Calculated values of lattice parameters a for crystals with the rock-salt structure that contain sulfur

The table lists the lattice parameters a of 6 crystals with the rock-salt structure that contain sulfur, which we calculate with PBE+D4 in VASP. We take the mean atomic mass from the formula, not from the calculations.

| crystal | mean atomic mass (u) | a (Å) |
|---|---|---|
| PbS | 119.63 | 5.938 |
| EuS | 92.01 | 5.763 |
| TmS | 100.50 | 5.505 |
| MnS | 43.50 | 4.955 |
| MgS | 28.18 | 5.165 |
| CdS | 72.23 | 5.434 |

- In most cases, a higher mean atomic mass goes with a larger lattice parameter a.
- TmS and EuS go against this tendency: TmS has the higher mean atomic mass (100.50 u against 92.01 u), yet its lattice parameter a is smaller, 5.505 Å against 5.763 Å.
- The lattice parameter a is largest for PbS, at 5.938 Å, and smallest for MnS, at 4.955 Å.